The table lists 9 films with (100) faces together with their band gap, ionisation energy and electron affinity. All values were calculated with PBEsol in VASP.

```
crystal,crystal structure,film,band gap (eV),ionisation energy (eV),electron affinity (eV)
Al2GaAs3(100),Imm2,6.0 Å,0.21,5.3,5.1
Si2GeC(100),Pmn2_1,8.4 Å,0.32,4.8,4.5
CsAg3S2(100),C2/m,21.9 Å,0.40,4.0,3.6
CdHgS2(100),Pca2_1,3.6 Å,1.42,5.5,4.1
Si5Ge(100),I-4m2,"7.8 Å, H-capped",1.08,4.7,3.6
In3Sb2As(100),I-4m2,9.0 Å,0.60,4.6,4.0
CdPb3Te4(100),C2/m,7.3 Å,0.32,4.2,3.9
NaLiAsPN4(100),I-4,12.4 Å,1.17,4.5,3.3
Cs3I2Br(100),Cmmm,15.7 Å,3.36,4.8,1.4
```

On the whole, a larger band gap goes with a smaller electron affinity in this table. A few crystals may not follow this. The tendency does not hold everywhere. Take CdHgS2(100) and CsAg3S2(100). The band gap of CdHgS2(100) is 1.42 eV and that of CsAg3S2(100) is 0.40 eV, so CdHgS2(100) has the larger band gap. Even so, the electron affinity of CdHgS2(100) is larger than that of CsAg3S2(100), 4.1 eV compared with 3.6 eV.